## Density of states near the Fermi level and defect formation energy in a set of point defects in crystals that contain aluminium

Below you'll find density of states near the Fermi level and defect formation energy of 13 point defects in crystals that contain aluminium, as calculated with PBEsol in VASP 6.6.1.

```
crystal	crystal structure	defect	DOS within 0.4 eV of the Fermi level (states/eV per atom)	defect formation energy (eV)
MnAlGe	P4/nmm	Mn-on-Al antisite, cell of 24 atoms	0.580	0.92
Ti2Al9W	P4/mmm	Al vacancy (site 4 of 4), cell of 23 atoms	0.593	1.47
Al3NiRh2	P-3m1	Rh vacancy, cell of 35 atoms	0.469	1.66
Al6CoRu3	P3m1	Co interstitial, cell of 31 atoms	0.551	-1.79
TiNbAl5Cu	P4/mmm	Nb-on-Ti antisite, cell of 32 atoms	0.669	0.02
AlInSbN	R3m	In vacancy, cell of 27 atoms	0.193	0.99
Al2Ga2PN3	P3m1	Ga-on-Al antisite (next to 1 N), cell of 32 atoms	0.061	0.69
LaAl3Pd2	P6/mmm	Pd-on-Al antisite, cell of 36 atoms	0.523	0.01
Al5Cu4Ag	Cm	Ag-on-Cu antisite (next to 2 Ag, 7 Al and 3 Cu), cell of 30 atoms	0.201	0.47
Al2CoRu	P4/mmm	Al-on-Co antisite, cell of 32 atoms	0.534	1.03
Al7Cu	C2/m	Cu-on-Al antisite (site 2 of 4), cell of 24 atoms	0.395	0.16
TiAl4Cu	Cmmm	Al vacancy (site 3 of 5), cell of 23 atoms	0.437	0.78
Al4NiCu3	Pmmm	Cu vacancy (14-fold site), cell of 31 atoms	0.224	0.29
```

Of all entries, the Nb-on-Ti antisite in TiNbAl5Cu shows the highest density of states near the Fermi level, 0.669 states/eV per atom, and the Ga-on-Al antisite in Al2Ga2PN3 the lowest, 0.061 states/eV per atom. Comparing density of states near the Fermi level with defect formation energy across the table, I don't see a clear pattern. Averaged over the 3 crystals that contain titanium, the density of states near the Fermi level is 0.566 states/eV per atom, compared with 0.373 states/eV per atom for the rest.